## Maximum shift of a host atom and defect formation energy of point defects in crystals that contain titanium

Here we have calculated the maximum shift of a host atom and defect formation energy for 20 point defects in crystals that contain titanium, using PBE as the method and VASP as the program, and collected the results in a table.

```json
[
  {"crystal": "TiTaNbC3", "crystal structure": "P3m1", "defect": "Nb-on-Ti antisite, cell of 24 atoms", "max. shift of a host atom (Å)": 0.021, "defect formation energy (eV)": 0.63},
  {"crystal": "TiAl10Mo", "crystal structure": "P312", "defect": "Ti-on-Al antisite (site 4 of 5), cell of 36 atoms", "max. shift of a host atom (Å)": 0.028, "defect formation energy (eV)": -0.75},
  {"crystal": "TiMoN", "crystal structure": "P31m", "defect": "N vacancy (site 2 of 2), cell of 26 atoms", "max. shift of a host atom (Å)": 0.054, "defect formation energy (eV)": 3.43},
  {"crystal": "TiIr2RuO8", "crystal structure": "Cmm2", "defect": "Ti-on-Ir antisite (site 2 of 2), cell of 24 atoms", "max. shift of a host atom (Å)": 0.061, "defect formation energy (eV)": -6.41},
  {"crystal": "Ti4Al7Pt", "crystal structure": "Pmmm", "defect": "Al vacancy (site 2 of 5), cell of 23 atoms", "max. shift of a host atom (Å)": 0.071, "defect formation energy (eV)": 2.09},
  {"crystal": "ZrTiNbN3", "crystal structure": "Imm2", "defect": "N vacancy (site 1 of 3), cell of 29 atoms", "max. shift of a host atom (Å)": 0.080, "defect formation energy (eV)": 2.39},
  {"crystal": "HfTiN2", "crystal structure": "P-6m2", "defect": "Hf vacancy, cell of 35 atoms", "max. shift of a host atom (Å)": 0.084, "defect formation energy (eV)": 3.30},
  {"crystal": "Ti3WSi4", "crystal structure": "Pmm2", "defect": "Si-on-Ti antisite (site 3 of 3), −0.5% biaxial strain in the (001) plane, cell of 32 atoms", "max. shift of a host atom (Å)": 0.111, "defect formation energy (eV)": 2.11},
  {"crystal": "TiSi3O8", "crystal structure": "C2/m", "defect": "Ti-on-Si antisite (site 2 of 2), cell of 36 atoms", "max. shift of a host atom (Å)": 0.134, "defect formation energy (eV)": -0.95},
  {"crystal": "ZrHfTi2O8", "crystal structure": "I-4", "defect": "O vacancy (site 2 of 2), cell of 23 atoms", "max. shift of a host atom (Å)": 0.193, "defect formation energy (eV)": 5.48},
  {"crystal": "TiTaSi2", "crystal structure": "Cmmm", "defect": "Si vacancy, cell of 31 atoms", "max. shift of a host atom (Å)": 0.195, "defect formation energy (eV)": 1.96},
  {"crystal": "Zr3TiO8", "crystal structure": "I-42m", "defect": "Li interstitial, cell of 25 atoms", "max. shift of a host atom (Å)": 0.199, "defect formation energy (eV)": 0.75},
  {"crystal": "TiW", "crystal structure": "Cmmm", "defect": "Ti vacancy, cell of 31 atoms", "max. shift of a host atom (Å)": 0.208, "defect formation energy (eV)": 2.41},
  {"crystal": "Ba2TiNbO6", "crystal structure": "P4/mmm", "defect": "Ba vacancy, cell of 39 atoms", "max. shift of a host atom (Å)": 0.220, "defect formation energy (eV)": 3.31},
  {"crystal": "Ba2YTi3O8", "crystal structure": "P4/mmm", "defect": "O vacancy (site 3 of 3), cell of 27 atoms", "max. shift of a host atom (Å)": 0.241, "defect formation energy (eV)": 5.30},
  {"crystal": "LiTi2O4", "crystal structure": "spinel", "defect": "Ti vacancy, cell of 27 atoms", "max. shift of a host atom (Å)": 0.259, "defect formation energy (eV)": 3.08},
  {"crystal": "TiFeO3", "crystal structure": "R3c", "defect": "Ti vacancy, cell of 39 atoms", "max. shift of a host atom (Å)": 0.269, "defect formation energy (eV)": 4.77},
  {"crystal": "Mg2TiGeO6", "crystal structure": "R3", "defect": "O vacancy (site 1 of 2), cell of 39 atoms", "max. shift of a host atom (Å)": 0.293, "defect formation energy (eV)": 4.35},
  {"crystal": "BaSrTi2O6", "crystal structure": "R3m", "defect": "O vacancy (6-fold site), cell of 29 atoms", "max. shift of a host atom (Å)": 0.304, "defect formation energy (eV)": 5.19},
  {"crystal": "LiTi2SbS6", "crystal structure": "R3", "defect": "Ti vacancy (site 1 of 2), cell of 29 atoms", "max. shift of a host atom (Å)": 0.358, "defect formation energy (eV)": 6.30}
]
```

Reading down the column, we find that the defect formation energy is highest for the Ti vacancy in LiTi2SbS6, at 6.30 eV, and lowest for the Ti-on-Ir antisite in TiIr2RuO8, at -6.41 eV. The defect formation energy and the maximum shift of a host atom generally go up together here: where the defect formation energy is higher, the maximum shift of a host atom is usually larger too. Not every pair follows the trend, however. The N vacancy in TiMoN has a higher defect formation energy than the Li interstitial in Zr3TiO8, with 3.43 eV compared with 0.75 eV, but its maximum shift of a host atom of 0.054 Å is smaller than the 0.199 Å of the Li interstitial in Zr3TiO8. Averaged over the 3 crystals that contain barium, the defect formation energy is 4.60 eV. For all the other crystals, the average is 2.06 eV. Looking only at the defect formation energy, we could hardly tell the Hf vacancy in HfTiN2 (3.30 eV) from the Ba vacancy in Ba2TiNbO6 (3.31 eV). Their maximum shift of a host atom, on the other hand, is clearly different, with 0.084 Å and 0.220 Å. In this example the defects carry no charge, and their energies are for atoms exchanged with the pure elements.